A table of films with (100) faces and their work function, surface energy and mean nearest-neighbour distance

For a first look at films with (100) faces, the table shows the work function, surface energy and mean nearest-neighbour distance of 19 of them, as calculated with PBEsol in the unnamed code.

```
crystal,crystal structure,film,work function (eV),surface energy (J/m²),mean nearest-neighbour distance (Å)
SrCaSb(100),I4/mmm,7.2 Å,2.929,0.7,3.244
Ag8Au(100),I4/mmm,17.2 Å,4.329,1.2,2.825
AuSn4(100),Ccce,9.8 Å,4.299,0.7,2.765
AlSb(100),Cmcm,8.2 Å,4.591,0.6,2.745
Sr2Ca2Bi2O(100),Imm2,7.2 Å,3.334,0.8,2.691
TaPd8(100),I4/mmm,8.2 Å,4.854,2.1,2.677
HfGeSe(100),P4/nmm,7.4 Å,4.533,1.4,2.640
TiGe2(100),Fddd,11.2 Å,4.093,1.8,2.568
ThRu2Ge2(100),I4/mmm,6.4 Å,4.197,2.1,2.550
ZrTiSi2(100),P2_1/m,10.3 Å,3.647,2.0,2.547
VReSi4(100),C2/m,11.5 Å,4.494,2.7,2.509
CrNi3(100),I4/mmm,5.2 Å,4.821,2.9,2.408
ThNi2P2(100),P4/nmm,6.1 Å,4.061,1.5,2.370
Al2Ru(100),Fddd,3.5 Å,3.771,2.4,2.358
CoNi2Si6(100),Immm,5.7 Å,4.930,1.8,2.290
CoAuSi2(100),Pmn2_1,5.2 Å,4.648,1.6,2.259
WMo3C4(100),Imm2,4.3 Å,4.370,3.9,2.065
Ti3CN2(100),C2/m,13.5 Å,3.667,3.5,2.059
YMn2GeC(100),Cmcm,5.6 Å,4.011,2.2,2.054
```

The mean nearest-neighbour distance runs from 2.054 Å for YMn2GeC(100) up to 3.244 Å for SrCaSb(100). There is a tendency here: a higher surface energy usually goes along with a smaller mean nearest-neighbour distance. Here is one case that does not fit: the surface energy is 2.1 J/m² for TaPd8(100) and 1.5 J/m² for ThNi2P2(100), while the mean nearest-neighbour distance is 2.677 Å for TaPd8(100) and 2.370 Å for ThNi2P2(100), so TaPd8(100) has the larger mean nearest-neighbour distance of the two.